Results for crystals of space group R-3c that contain oxygen: transverse speed of sound, longitudinal speed of sound, lattice parameter c and Poisson's ratio

This entry records the transverse speed of sound, longitudinal speed of sound, lattice parameter c and Poisson's ratio of 11 crystals of space group R-3c that contain oxygen. The values came from PBEsol calculations run in the unnamed plane-wave code.

| crystal | transverse speed of sound (km/s) | longitudinal speed of sound (km/s) | c (Å) | Poisson's ratio |
|---|---|---|---|---|
| Al2O3 | 6.224 | 10.6 | 13.0147 | 0.24 |
| Sc2O3 | 4.617 | 8.7 | 14.1261 | 0.30 |
| Ti2O3 | 4.374 | 8.7 | 13.8758 | 0.33 |
| MgCO3 | 4.677 | 8.1 | 14.9321 | 0.25 |
| Ga2O3 | 3.866 | 7.4 | 13.4496 | 0.31 |
| Zr3O2 | 3.891 | 6.9 | 15.7950 | 0.26 |
| Y2O3 | 3.509 | 6.7 | 14.9456 | 0.31 |
| TaCuO3 | 2.492 | 5.9 | 14.2056 | 0.39 |
| In2O3 | 2.953 | 5.9 | 14.5358 | 0.33 |
| Cs6Br3ClO | 1.318 | 2.3 | 16.6882 | 0.26 |
| Cs6BrCl3O | 1.269 | 2.3 | 17.0486 | 0.27 |

Crystals with a larger lattice parameter c mostly had a lower longitudinal speed of sound. Against this tendency, the longitudinal speed of sound of Zr3O2 (6.9 km/s) was higher than that of TaCuO3 (5.9 km/s), even though Zr3O2 had the larger lattice parameter c (15.7950 Å against 14.2056 Å).

The lattice parameter c was largest for Cs6BrCl3O (17.0486 Å) and smallest for Al2O3 (13.0147 Å). Series: Al2O3 13.0147 Å, Ga2O3 13.4496 Å, In2O3 14.5358 Å. Down the group, the lattice parameter c rose at each step.